**The lattice parameter a, density and Grüneisen parameter of crystals with the rock-salt structure**

We calculated the lattice parameter a, density and Grüneisen parameter of 9 crystals with the rock-salt structure. The method was PET-OMAD-S, and the program was UPET. The results fill the table below.

| crystal | a (Å) | density (g/cm³) | Grüneisen parameter at 300 K |
|---|---|---|---|
| SnSb | 6.0822 | 7.10 | 2.15 |
| MgSe | 5.4465 | 4.25 | 1.93 |
| CsF | 5.9458 | 4.80 | 1.82 |
| ZrN | 4.5504 | 7.42 | 1.77 |
| LiBr | 5.4108 | 3.64 | 1.75 |
| NaI | 6.4094 | 3.78 | 1.69 |
| NaBr | 5.9339 | 3.27 | 1.66 |
| NaF | 4.6478 | 2.78 | 1.63 |
| NaCl | 5.6107 | 2.20 | 1.54 |

There is a clear trend. A larger Grüneisen parameter tends to come with a higher density. A few crystals may break it. MgSe and ZrN go against the trend. The Grüneisen parameter is 1.93 for MgSe and 1.77 for ZrN. But the density is 4.25 g/cm³ for MgSe and 7.42 g/cm³ for ZrN, so it is lower for MgSe. Similar Grüneisen parameter does not mean similar density. ZrN and LiBr show this, with a Grüneisen parameter of 1.77 and 1.75 but a density of 7.42 g/cm³ and 3.64 g/cm³.